Films that contain titanium: minimum direct gap, mean nearest-neighbour distance and electron affinity

The minimum direct gap, mean nearest-neighbour distance and electron affinity in this table came from r2SCAN calculations run in the unnamed code, one for each of the 9 films that contain titanium.

\begin{tabular}{lrrrrr}
\hline
crystal & crystal structure & film & minimum direct gap (eV) & mean nearest-neighbour distance (Å) & electron affinity (eV) \\
\hline
SrZrTiPbO6(100) & I-4 & 5.7 Å & 3.770 & 1.9824 & 1.346 \\
KLaTiO4(100) & P4/nmm & 7.6 Å & 3.424 & 2.0936 & 1.368 \\
KLaTi2O6(100) & I-42m & 5.5 Å & 3.566 & 1.9719 & 1.754 \\
TiAlBi2O6(11-20) & R-3 & 11.1 Å & 1.597 & 1.9196 & 3.201 \\
TiSiC2(11-20) & P3m1 & 6.4 Å & 1.103 & 1.8816 & 3.342 \\
ThTi2O6(010) & C2/m & 5.7 Å & 3.369 & 1.8906 & 2.915 \\
Sr2ZrTiO6(100) & I4/m & 5.7 Å & 4.055 & 2.0114 & 1.598 \\
TiO2(110) & rutile & 9.7 Å & 1.746 & 1.8843 & 5.951 \\
TiSiO4(100) & Cmmm & 12.6 Å & 1.626 & 1.7748 & 6.272 \\
\hline
\end{tabular}

For electron affinity, the range ran from 1.346 eV for SrZrTiPbO6(100) up to 6.272 eV for TiSiO4(100). There was a rough trend the other way round: a larger mean nearest-neighbour distance tended to come with a smaller electron affinity. Take KLaTiO4(100) and SrZrTiPbO6(100). KLaTiO4(100) had a larger mean nearest-neighbour distance (2.0936 Å vs. 1.9824 Å) but a larger electron affinity (1.368 eV vs. 1.346 eV), which went against the trend. ThTi2O6(010) had a mean nearest-neighbour distance of 1.8906 Å and TiO2(110) one of 1.8843 Å, nearly equal, yet the electron affinity of ThTi2O6(010) was 2.915 eV and that of TiO2(110) was 5.951 eV.